The table lists the lattice parameter a and density of 15 crystals of space group Pm-3, calculated with PBE in GPAW 26.7.0.

```
crystal  a (Å)  density (g/cm³)
V6AlP     4.73            5.721
V6AlAs    4.78            6.194
Mn6AlSi   4.49            7.064
V6RuGe    4.77            7.317
Mn6AlIn   4.64            7.829
Nb6AlSb   5.24            8.141
V6OsGe    4.78            8.646
Cr6GaPb   4.76            9.088
AlInMo6   5.04            9.298
AlMo6Sn   5.05            9.328
InMo6As   5.03            9.968
Mo6SnAs   5.04            9.998
AlIrMo6   4.98           10.697
Ta6AlSb   5.26           14.100
Ta6GaPb   5.29           15.285
```

As a tendency, the lattice parameter a is larger in those crystals whose density is higher. AlIrMo6 and Nb6AlSb go against this tendency: AlIrMo6 has the higher density of the two (10.697 g/cm³ against 8.141 g/cm³), yet its lattice parameter a, 4.98 Å, is smaller than that of Nb6AlSb, 5.24 Å.

Likewise, Mn6AlIn has the higher density when compared with V6AlAs (7.829 g/cm³ against 6.194 g/cm³), but the lattice parameter a of Mn6AlIn, 4.64 Å, is smaller than that of V6AlAs, 4.78 Å. The mean density is 6.970 g/cm³ for the 4 crystals that contain vanadium and 10.072 g/cm³ for the others.